### Calculated density of states near the Fermi level, volume per atom and degree of spin polarisation near the Fermi level of crystals that contain vanadium

The table below lists the density of states near the Fermi level, volume per atom and degree of spin polarisation near the Fermi level of 8 crystals that contain vanadium, which we calculate with rVV10 in VASP.

| crystal | structure | DOS within 0.2 eV of the Fermi level (states/eV per atom) | volume per atom (Å³) | degree of spin polarisation (%) |
|---|---|---|---|---|
| V2Ge2Te5 | P-3m1 | 0.8 | 27.30 | 94.8 |
| VMoCl6 | P-31m | 0.6 | 23.46 | 78.7 |
| ZrVS4 | P-3m1 | 0.4 | 20.50 | 89.8 |
| HfVS4 | P-3m1 | 0.3 | 20.39 | 90.7 |
| Ti2VSe2S4 | P3m1 | 0.3 | 20.01 | 45.6 |
| HfV | WC type | 1.5 | 18.75 | 50.3 |
| V3Ga | Pm-3n | 1.9 | 13.83 | 2.1 |
| HfVN2 | R3m | 0.6 | 13.19 | 44.3 |

V2Ge2Te5 shows the largest volume per atom in the table, at 27.30 Å³, while HfVN2 has the smallest, at 13.19 Å³. Crystals with a higher degree of spin polarisation near the Fermi level mostly have a larger volume per atom as well. Compare HfVS4 with VMoCl6: HfVS4 has the higher degree of spin polarisation near the Fermi level, 90.7 % against 78.7 %, while its volume per atom of 20.39 Å³ is smaller than the 23.46 Å³ of VMoCl6.